**A table of crystals of space group I-4m2 that contain arsenic with estimated Vickers hardness, formation energy and mean nearest-neighbour distance**

We ran PET-OMat-S in UPET on 11 crystals of space group I-4m2 that contain arsenic. What came out is the estimated Vickers hardness, formation energy and mean nearest-neighbour distance you see in the table.

| crystal | estimated Vickers hardness (GPa) | formation energy (eV/atom) | mean nearest-neighbour distance (Å) |
|---|---|---|---|
| AlIn2As3 | 4 | -0.301 | 2.587 |
| AlGa2In2As5 | 5 | -0.307 | 2.537 |
| Al5As2N3 | 7 | -0.730 | 2.057 |
| In5Sb3As2 | 3 | -0.147 | 2.773 |
| Al3AsP2 | 7 | -0.574 | 2.406 |
| AlGa3In4As8 | 4 | -0.283 | 2.551 |
| Al2GaAsN2 | 8 | -0.539 | 2.042 |
| GaIn2As3 | 4 | -0.250 | 2.598 |
| Al3Sb2As | 5 | -0.233 | 2.605 |
| Ga2InAs3 | 5 | -0.283 | 2.534 |
| Al2BAsP2 | 8 | -0.254 | 2.245 |

Now compare the mean nearest-neighbour distance with the formation energy. A larger mean nearest-neighbour distance mostly comes with a higher formation energy. Here's an exception. The mean nearest-neighbour distance of AlIn2As3, 2.587 Å, is larger than the 2.245 Å of Al2BAsP2. Even so, the formation energy of AlIn2As3 is lower: -0.301 eV/atom, where Al2BAsP2 has -0.254 eV/atom. Average the formation energy over the 6 crystals that contain indium. You get -0.262 eV/atom. Over the rest, -0.466 eV/atom.